## Table of distance to the site's neighbours and substitution energy for gold-doped crystals that contain platinum

The following table holds calculated distance to the site's neighbours and substitution energy for 9 gold-doped crystals that contain platinum. The calculations used PBEsol and were run in VASP.

| crystal | crystal structure | defect | mean distance to neighbours (Å) | substitution energy (eV) |
|---|---|---|---|---|
| HgPt3 | Cu3Au type | Au-doped, cell of 32 atoms | 2.810 | 0.09 |
| Pd4Pt2Si3 | Amm2 | Au-doped, cell of 36 atoms | 2.507 | 1.18 |
| In2Pt | antifluorite | Au-doped, cell of 24 atoms | 2.818 | 0.64 |
| NiPd2PtSi2 | P-4m2 | Au-doped, cell of 24 atoms | 2.675 | 1.35 |
| PtSn | NiAs type | Au-doped, cell of 32 atoms | 2.788 | 0.92 |
| Al6NiPt3 | P3m1 | Au-doped, cell of 30 atoms | 2.742 | 1.35 |
| Co2PdPtSi4 | Pm | Au-doped, cell of 32 atoms | 2.618 | 1.71 |
| Al2PtRu | Heusler | Au-doped, cell of 32 atoms | 2.637 | 1.96 |
| Mg3AlPt2 | Fd-3m | Au-doped, cell of 24 atoms | 2.844 | 0.87 |

Crystals with a higher substitution energy tend to have a smaller distance to the site's neighbours, though not without exception. The tendency does not hold for Au-doped Al2PtRu and Au-doped Pd4Pt2Si3. Although Au-doped Al2PtRu has a higher substitution energy (1.96 eV, compared with 1.18 eV), its distance to the site's neighbours is larger: 2.637 Å against 2.507 Å. The distance to the site's neighbours ranges from 2.507 Å for Au-doped Pd4Pt2Si3 to 2.844 Å for Au-doped Mg3AlPt2.

The defects are neutral, and their energies refer to atoms exchanged with the pure elements.